Transverse speed of sound, elastic constant C11, lattice parameter a and Poisson's ratio across crystals of space group F-43m that contain oxygen

Here we give the transverse speed of sound, elastic constant C11, lattice parameter a and Poisson's ratio for 14 crystals of space group F-43m that contain oxygen. These are calculated values, obtained with PBE in VASP.

| crystal | transverse speed of sound (km/s) | C11 (GPa) | a (Å) | Poisson's ratio |
|---|---|---|---|---|
| ZnIn4CdO8 | 2.741 | 176.3 | 9.2006 | 0.332 |
| Cd4SiSnO8 | 2.350 | 172.3 | 9.0833 | 0.376 |
| MgZnIn4O8 | 3.100 | 192.0 | 9.0530 | 0.308 |
| HfGeO4 | 2.308 | 112.0 | 8.5558 | 0.413 |
| Zn4SiSnO8 | 2.630 | 183.5 | 8.5344 | 0.383 |
| MgZnGa4O8 | 3.739 | 226.9 | 8.4604 | 0.300 |
| GeSnO4 | 2.563 | 101.2 | 8.4546 | 0.403 |
| Mg4SiSnO8 | 4.350 | 227.5 | 8.4330 | 0.278 |
| ZnAl4CdO8 | 4.081 | 244.8 | 8.3370 | 0.309 |
| BaPbSO6 | 2.179 | 150.7 | 8.2899 | 0.359 |
| CsLiCrO4 | 2.038 | 43.4 | 8.2299 | 0.336 |
| MgZnAl4O8 | 5.015 | 266.2 | 8.1717 | 0.272 |
| TiSiO4 | 3.731 | 133.8 | 7.9506 | 0.393 |
| SiGeO4 | 4.140 | 154.8 | 7.7243 | 0.355 |

Crystals with a higher Poisson's ratio tend to have a lower elastic constant C11, though not without exceptions. Zn4SiSnO8 goes against the trend when set beside CsLiCrO4. Its Poisson's ratio is higher, 0.383 against 0.336, while its elastic constant C11 is higher, 183.5 GPa against 43.4 GPa.